### Computed values of layer spacing, band gap and energy above the bulk for sheets that contain tellurium

This table gives calculated values of the layer spacing, band gap and energy above the bulk for 10 sheets that contain tellurium, with every calculation done in the unnamed plane-wave code at the r2SCAN+D3(BJ)-ATM level.

```
crystal           form  layer spacing (Å)  band gap (eV)  energy above the bulk (J/m²)
GaTeCl        3 layers             7.2814           2.60                         0.213
ScSbTe3       3 layers            10.3891           0.52                         0.251
GeSbTe3       2 layers             7.2192           0.69                         0.259
WTeS          4 layers             6.7279           0.00                         0.538
Ta5Te2        2 layers            12.5424           0.00                         0.455
Bi2Sb2Te3Se3  3 layers            10.1801           0.58                         0.258
PtTeSe        4 layers             5.2353           0.00                         0.480
Al2GaInTeSe3  4 layers             8.4391           1.23                         0.209
Ga2TeSe       4 layers             8.3106           0.64                         0.233
GaInTe2       3 layers             8.7985           0.93                         0.206
```

Crystals with a larger band gap tend to have a lower energy above the bulk, although this is a general tendency and not a strict rule. When GaTeCl and GaInTe2 are compared, the tendency is reversed: GaTeCl has the larger band gap, 2.60 eV against 0.93 eV, yet its energy above the bulk is higher, 0.213 J/m² against 0.206 J/m². Likewise, when GeSbTe3 is compared with ScSbTe3, the band gap is larger for GeSbTe3 (0.69 eV rather than 0.52 eV), and yet its energy above the bulk is higher (0.259 J/m² rather than 0.251 J/m²). If the table is split into the 4 crystals that contain gallium and the others, the mean energy above the bulk is 0.215 J/m² for the first group and 0.373 J/m² for the second.